Calculated band gaps for crystals of space group R3m

The workflow computed band gaps for 8 crystals of space group R3m. It used PBEsol as the method and GPAW as the program. The results are collected in the following table. Structure relaxation was done in a separate step with PBE. The mean atomic mass is not a calculated result. It follows directly from the chemical formula.

| crystal | mean atomic mass (u) | band gap (eV) |
|---|---|---|
| B2PN | 16.7 | 0.2 |
| Al2PN | 24.7 | 0.0 |
| BaSrTi2O6 | 41.7 | 2.4 |
| Ga2PN | 46.1 | 0.0 |
| AlInP2 | 50.9 | 1.3 |
| VTlC2 | 69.8 | 0.3 |
| NiSnAs2 | 81.8 | 0.0 |
| GaInSbAs | 95.3 | 0.0 |

Knowing the band gap of a crystal in this table says little about its mean atomic mass.